**Calculated values of density, formation energy and lattice parameter a for crystals of the WC type**

The table lists the density, formation energy and lattice parameter a of 9 crystals of the WC type, calculated with PET-MAD-S 1.6 in UPET.

| crystal | density (g/cm³) | formation energy (eV/atom) | a (Å) |
|---|---|---|---|
| ZrHf | 9.7 | 0.00 | 3.223 |
| TaP | 11.2 | -1.01 | 3.307 |
| WC | 15.4 | -0.22 | 2.919 |
| LiPb | 7.6 | -0.27 | 3.415 |
| AuRu | 16.1 | 0.50 | 2.786 |
| TaN | 15.1 | -1.34 | 2.939 |
| LuMg | 6.3 | 0.06 | 3.321 |
| WN | 16.2 | -0.19 | 2.849 |
| HfN | 13.6 | -1.55 | 3.054 |

The lattice parameter a spans from 2.786 Å for AuRu to 3.415 Å for LiPb. Where the lattice parameter a is larger, the density is usually lower. TaP departs from this trend. Its lattice parameter a is larger than that of ZrHf (3.307 Å against 3.223 Å), yet its density is higher (11.2 g/cm³ against 9.7 g/cm³).